The following table gives the calculated minimum direct gap, effective electron mass and effective hole mass of 12 crystals of four elements. The calculations were carried out with optB88-vdW in CP2K. Prior to these calculations, the structures had been relaxed with r2SCAN. The column of mean atomic masses is derived from the formulae and does not depend on the calculations.

<table>
<tr><th>crystal</th><th>minimum direct gap (eV)</th><th>mean atomic mass (u)</th><th>electron mass (mₑ)</th><th>hole mass (mₑ)</th></tr>
<tr><td>ZnPb2Te2Se (P3m1)</td><td>0.805</td><td>136</td><td>0.194</td><td>0.6</td></tr>
<tr><td>Cs2Sn2Br3Cl3 (Pmm2)</td><td>1.003</td><td>85</td><td>0.236</td><td>0.1</td></tr>
<tr><td>SrCaAsI (Pmm2)</td><td>1.013</td><td>82</td><td>0.268</td><td>0.9</td></tr>
<tr><td>Zn2Cd3Se2S3 (Cm)</td><td>0.935</td><td>72</td><td>0.102</td><td>0.3</td></tr>
<tr><td>LaSn2BiO6 (R-3)</td><td>1.270</td><td>68</td><td>0.732</td><td>1.5</td></tr>
<tr><td>AlGa5As4P2 (Pmm2)</td><td>0.963</td><td>61</td><td>0.064</td><td>0.1</td></tr>
<tr><td>Rb2AgSbCl6 (Fm-3m)</td><td>2.408</td><td>61</td><td>0.357</td><td>0.4</td></tr>
<tr><td>La2LuAlO6 (P-6m2)</td><td>3.547</td><td>58</td><td>0.441</td><td>2.1</td></tr>
<tr><td>La2LuAlO6 (C2/m)</td><td>3.890</td><td>58</td><td>0.835</td><td>1.4</td></tr>
<tr><td>AlGaIn4N6 (Cm)</td><td>0.645</td><td>53</td><td>0.083</td><td>0.3</td></tr>
<tr><td>Ti4Pb2O9F2 (C2/m)</td><td>2.611</td><td>46</td><td>1.726</td><td>2.1</td></tr>
<tr><td>Si4GeSnN8 (Pm)</td><td>3.142</td><td>30</td><td>0.427</td><td>1.3</td></tr>
</table>

The effective electron mass and the effective hole mass are broadly related in the same sense, a larger effective electron mass usually going with a larger effective hole mass. Comparison of Cs2Sn2Br3Cl3 with Zn2Cd3Se2S3 shows a departure from this pattern. The effective electron mass of Cs2Sn2Br3Cl3 is larger (0.236 mₑ compared with 0.102 mₑ), whereas its effective hole mass is smaller (0.1 mₑ compared with 0.3 mₑ). Averaged over the 4 crystals that contain oxygen, the effective electron mass amounts to 0.933 mₑ. For the rest of the table the corresponding mean is 0.216 mₑ.